Density and volume per atom across a set of crystals of space group P4/mmm

For 11 crystals of space group P4/mmm, the table gives the density and volume per atom obtained from rSCAN calculations in VASP. From the formula alone follows the mean atomic mass, which is therefore not a calculated quantity.

```
crystal	density (g/cm³)	mean atomic mass (u)	volume per atom (Å³)
ScBN2	3.7	21	9.30
ScAlN2	4.1	25	10.00
CsSnIBr2	4.2	108	42.84
ScGaN2	5.6	36	10.54
Sr2FeNiO6	5.8	39	11.01
Al2NiOs	9.9	76	12.66
Al2CoOs	10.0	76	12.55
CoPd	10.5	83	13.10
CoTc	10.8	78	12.00
NiW	15.4	121	13.10
AuPt	19.9	196	16.38
```

Of all entries, AuPt shows the highest density and ScBN2 the lowest, with 19.9 g/cm³ and 3.7 g/cm³ respectively. The mean atomic mass and the density tend to rise together: crystals with a higher mean atomic mass mostly show a higher density. Compare CsSnIBr2 and Al2CoOs. Although the mean atomic mass of CsSnIBr2 is higher (108 u against 76 u), its density (4.2 g/cm³) is lower than the 10.0 g/cm³ of Al2CoOs. Compared with Al2CoOs, CsSnIBr2 has heavier atoms but a lower density, since they take up more room (42.84 Å³ against 12.55 Å³ per atom).